**Calculated band gap on the k-point mesh and maximum atomic spin moment for crystals that contain barium**

In this example, VASP and r2SCAN were used to calculate the band gap on the k-point mesh and maximum atomic spin moment for 8 crystals that contain barium, and the results are collected in the table below. The structures used here were relaxed beforehand with a different method, PBE+U. Zero stands for any gap under 0.1 eV. Strictly speaking, the mean atomic mass is not a result of these calculations but a value that follows from the formula. These results do not tell us which of the crystals can be made. Some of them have only ever existed on paper.

```
crystal               gap on the k-point mesh (eV)  max. spin moment of an atom (μB)  mean atomic mass (u)
Ba2V2O7 (Cmcm)                                1.37                               0.0                    44
Ba5CoPb3O12 (Cm)                              0.00                               2.5                    74
Ba2Sr2Co3F14 (P-62m)                          1.32                               2.7                    43
Ba2Cr2SiO7 (P2_1)                             0.84                               2.9                    43
BaSr2Mn6O12 (P3)                              0.14                               3.9                    40
BaLa2Fe2O7 (I4/mmm)                           1.83                               4.0                    53
Ba2Mn2CuO5 (Cmmm)                             0.00                               4.0                    53
Ba4MnNiO6 (Cc)                                1.27                               4.2                    63
```

In this set of crystals, the maximum atomic spin moment does not tell us much about the mean atomic mass. The two show no clear connection. Looking down the column, Ba4MnNiO6 has the largest maximum atomic spin moment in the table (4.2 μB), while Ba2V2O7 has the smallest (0.0 μB). The 3 crystals that contain manganese have a mean maximum atomic spin moment of 4.0 μB. For the others, the mean is 2.4 μB.